Calculated with LDA in CP2K, the volume per atom, density of states near the Fermi level and density of 12 crystals that contain copper are set out below. Mean atomic masses are taken from the formulae and do not come from the calculations.

```
crystal              mean atomic mass (u)  volume per atom (Å³)  DOS within 0.2 eV of the Fermi level (states/eV per atom)  density (g/cm³)
CuSbI2Cl2 (P3m1)                       85                  26.4                                                        0.7            5.337
CuS (rock salt)                        48                  13.6                                                        0.5            5.851
TiCu (CsCl type)                       56                  13.6                                                        1.1            6.790
AlInCu (Fmmm)                          68                  16.5                                                        0.3            6.889
La2CuO4 (I4/mmm)                       58                  13.9                                                        0.2            6.941
ScCu3 (I4/mmm)                         59                  13.2                                                        0.5            7.392
Cu2O (antifluorite)                    48                  10.6                                                        1.3            7.488
GaCdCu (Pmmm)                          82                  17.3                                                        0.3            7.869
Al2Ni3Cu3 (Pmm2)                       53                  11.0                                                        0.5            7.913
CuBiSe2 (R-3m)                        108                  21.2                                                        0.2            8.429
InCuAg (P3m1)                          95                  16.6                                                        0.3            9.523
NiCu2Ag3Sb2 (R3m)                      94                  16.1                                                        0.2            9.732
```

There is a general tendency for a larger volume per atom to be accompanied by a higher mean atomic mass. Compare CuSbI2Cl2 with InCuAg: the volume per atom is 26.4 Å³ for CuSbI2Cl2 and 16.6 Å³ for InCuAg, so larger for CuSbI2Cl2, whereas the mean atomic mass of CuSbI2Cl2, 85 u, is lower than that of InCuAg, 95 u. Although their volumes per atom are almost equal, at 16.5 Å³ and 16.6 Å³, AlInCu and InCuAg differ clearly in mean atomic mass: 68 u against 95 u. The largest volume per atom in the table belongs to CuSbI2Cl2, at 26.4 Å³, and the smallest to Cu2O, at 10.6 Å³.